**Table of outward shift of the neighbours and maximum shift of a host atom for point defects in crystals that contain nitrogen**

Below are the outward shift of the neighbours and maximum shift of a host atom of 8 point defects in crystals that contain nitrogen. These were computed, not measured. We used PBE as run in VASP 6.6.1.

\begin{tabular}{lrrrr}
\hline
crystal & crystal structure & defect & mean outward shift of neighbours (Å) & max. shift of a host atom (Å) \\
\hline
Al3InN4 & P-43m & N vacancy, cell of 31 atoms & 0.01 & 0.42 \\
SiGe5N8 & Pm & N vacancy (site 1 of 8), cell of 27 atoms & -0.07 & 0.33 \\
AlGa3In2N6 & Pm & Al-on-Ga antisite (site 3 of 3), cell of 24 atoms & -0.05 & 0.06 \\
LiH2N & I-4 & H vacancy (site 1 of 2), cell of 31 atoms & 0.05 & 0.45 \\
Al6As3PN2 & P31m & P-on-N antisite, cell of 36 atoms & 0.33 & 0.35 \\
Hf5CN4 & R-3m & Hf vacancy (site 3 of 3), cell of 29 atoms & 0.07 & 0.08 \\
YScInN3 & Cmmm & Sc vacancy, cell of 23 atoms & 0.21 & 0.30 \\
ZnGeN2 & R3m & Ge-on-Zn antisite, cell of 28 atoms & -0.11 & 0.12 \\
\hline
\end{tabular}

No clear pattern connected outward shift of the neighbours with maximum shift of a host atom among these crystals.